The maximum zone-centre phonon frequency without LO shift, lattice parameter a, elastic constant C12 and longitudinal speed of sound of 9 crystals with the half-Heusler structure are tabulated below. I obtained them from calculations with PET-OMat-S, carried out in UPET 0.3.1.

| crystal | max. phonon at Γ, no LO shift (cm⁻¹) | a (Å) | C12 (GPa) | longitudinal speed of sound (km/s) |
|---|---|---|---|---|
| LaPtBi | 127.66 | 6.97 | 49 | 3.414 |
| ThPtSn | 134.46 | 6.82 | 73 | 3.820 |
| YPtSn | 153.49 | 6.66 | 66 | 3.383 |
| LiHgAs | 209.54 | 6.39 | 35 | 3.205 |
| ZrGaAu | 188.21 | 6.30 | 97 | 4.406 |
| HfGaAu | 167.29 | 6.26 | 100 | 3.967 |
| AlGaAu | 207.46 | 6.11 | 79 | 3.464 |
| TiGaAu | 223.71 | 6.09 | 95 | 4.455 |
| CuPtIr | 265.77 | 5.74 | 168 | 3.788 |

I find the highest longitudinal speed of sound for TiGaAu, 4.455 km/s, and the lowest longitudinal speed of sound for LiHgAs, 3.205 km/s. The data show a positive link between elastic constant C12 and longitudinal speed of sound, although some crystals may not follow it. I find that CuPtIr and TiGaAu break the tendency. CuPtIr has the higher elastic constant C12 (168 GPa to 95 GPa), while its longitudinal speed of sound, 3.788 km/s, is lower than that of TiGaAu, 4.455 km/s.